**Volume per atom and band gap in a set of crystals that contain oxygen**

This brief collects calculated values of volume per atom and band gap for 8 crystals that contain oxygen. All calculations were done with PBEsol in VASP. Band gaps calculated with PBEsol are usually smaller than measured ones.

```
crystal           structure  volume per atom (Å³)  band gap (eV)
AgO             zinc blende                  15.1          0.000
ErVO3      cubic perovskite                  10.7          0.000
RbKO                 P4/nmm                  23.5          1.523
Ca2ZrTiO6               R3m                  12.7          2.819
LuYAl2O6             P4/mmm                   9.8          2.897
BaGeO3           P2_12_12_1                  16.7          3.664
Be4SO3                 Imma                   8.9          3.849
La2WO6                I-42m                  16.3          4.026
```

The volume per atom is largest for RbKO and smallest for Be4SO3, with values of 23.5 Å³ and 8.9 Å³. The band gap does not follow the volume per atom in any clear way across this set.